**Data on point defects in crystals that contain gallium: substitution energy and density of states near the Fermi level**

Calculations with LDA in the unnamed code provided the substitution energy and density of states near the Fermi level for the 6 point defects in crystals that contain gallium in the following table.

```
crystal,crystal structure,defect,substitution energy (eV),DOS within 0.4 eV of the Fermi level (states/eV per atom)
Ti2Ga,P6_3/mmc,"In-doped, cell of 36 atoms",1.01,1.0
GaInSbAs,R3m,"Ge-doped, cell of 28 atoms",0.93,0.2
BaGa6Ir,P4/mmm,"K-doped, cell of 32 atoms",1.72,0.4
Ga3BSbP3,Pmm2,"N-doped, cell of 32 atoms",0.42,0.2
Al2Ga4PN5,P3m1,"Sn-doped, cell of 48 atoms",4.55,0.1
Ga2BiAs,R3m,"Te-doped, cell of 52 atoms",0.22,0.1
```

Between density of states near the Fermi level and substitution energy, the table shows no evident trend. For these neutral defects, the energies assume that atoms are exchanged with the pure elements.